Calculated lattice parameter b, density of states near the Fermi level and mean nearest-neighbour distance of crystals of space group Immm that contain gallium

The following table gathers calculated values of the lattice parameter b, density of states near the Fermi level and mean nearest-neighbour distance for 8 crystals of space group Immm that contain gallium. All of them come from PBEsol calculations carried out in GPAW.

| crystal | b (Å) | DOS within 0.2 eV of the Fermi level (states/eV per atom) | mean nearest-neighbour distance (Å) |
|---|---|---|---|
| Ga4W | 5.87 | 0.305 | 2.4554 |
| Ga4Mo | 5.91 | 0.282 | 2.4554 |
| CrGa4 | 5.58 | 0.317 | 2.4646 |
| Al2GaAs3 | 5.26 | 0.469 | 2.6221 |
| Al2GaInTe3Se | 5.84 | 0.386 | 2.8153 |
| GaSnH5 | 6.11 | 0.163 | 1.8377 |
| Al3Ga2 | 4.13 | 0.390 | 2.7916 |
| GaBSbAs | 5.33 | 0.411 | 2.5215 |

- Of the crystals in the table, Al2GaAs3 has the highest density of states near the Fermi level, at 0.469 states/eV per atom, and GaSnH5 the lowest, at 0.163 states/eV per atom.
- As a rule, crystals with a higher density of states near the Fermi level tend to have a smaller lattice parameter b, though the tendency is not strict.
- A counterexample is provided by Al2GaAs3 and Al3Ga2. With a density of states near the Fermi level of 0.469 states/eV per atom, Al2GaAs3 lies above Al3Ga2 at 0.390 states/eV per atom, but its lattice parameter b, at 5.26 Å, is larger than the 4.13 Å found for Al3Ga2.
- For the 3 crystals that contain aluminium, the density of states near the Fermi level averages 0.415 states/eV per atom. The other crystals in the table average 0.296 states/eV per atom.